Calculated volume per atom, shear modulus and bulk modulus for crystals that contain sulfur

We calculated volume per atom, shear modulus and bulk modulus for 14 crystals that contain sulfur. The method was rVV10, and the program was the unnamed code.

```
crystal    structure  volume per atom (Å³)  shear modulus (GPa)  bulk modulus (GPa)
SiS2       CdI2 type                18.658                29.60                  46
VW3Se2S6        P3m1                19.115                34.15                  56
W3MoSe2S6       P3m1                19.250                36.83                  57
NbPt3S8        P-3m1                19.994                22.96                  47
Si3GeS8        I-42m                21.627                19.60                  36
PtSnSe2S2       P3m1                22.756                22.12                  44
ZrSn3S8        P-3m1                23.454                21.64                  37
Ga3InS4         P3m1                23.485                19.57                  34
ZrSeS             Cm                24.640                22.82                  36
ZnPbS2        P6_3mc                24.828                16.14                  46
HgS           P3_221                25.067                13.29                  25
BiSb2AsS6         Cm                25.308                 9.60                  25
Ga4TeSeS2       P3m1                25.410                17.65                  32
InBiTeS2          Pm                28.207                13.74                  34
```

For the volume per atom, SiS2 marks the low end of the table and InBiTeS2 the high end. As a tendency, a larger volume per atom goes with a lower shear modulus. ZrSeS and Si3GeS8 go against the tendency. The volume per atom is larger for ZrSeS, at 24.640 Å³ against 21.627 Å³. Its shear modulus is still higher, at 22.82 GPa against 19.60 GPa.